Values: surface energy and mean nearest-neighbour distance of 9 films with (001) faces that contain oxygen, obtained from MACE-MPA-0 calculations run in MACE 0.3.16.

| crystal | crystal structure | film | surface energy (J/m²) | mean nearest-neighbour distance (Å) |
|---|---|---|---|---|
| BeO(001) | P4_2/mnm | 10.8 Å | 1.94 | 1.590 |
| SiO2(001) | rutile | 4.0 Å | 2.74 | 1.672 |
| Al2SiO5(001) | Cmcm | 4.5 Å | 1.74 | 1.744 |
| CrO2(001) | P4_2/mnm | 7.3 Å | 1.39 | 1.773 |
| Ge2SnO6(001) | C2/c | 7.9 Å | 1.26 | 1.825 |
| TaAlO4(001) | C2/m | 18.6 Å | 0.77 | 1.881 |
| Ta2O5(001) | C2/m | 6.9 Å | 0.42 | 1.920 |
| PbO2(001) | rutile | 6.8 Å | 1.13 | 2.126 |
| Ba2RuO4(001) | I4/mmm | 13.6 Å | 0.33 | 2.248 |

Of all entries, Ba2RuO4(001) has the largest mean nearest-neighbour distance, at 2.248 Å, while BeO(001) has the smallest, at 1.590 Å. Crystals with a higher surface energy mostly have a smaller mean nearest-neighbour distance. SiO2(001) goes against this: its surface energy is higher than that of BeO(001) (2.74 J/m² against 1.94 J/m²), yet its mean nearest-neighbour distance is larger (1.672 Å against 1.590 Å).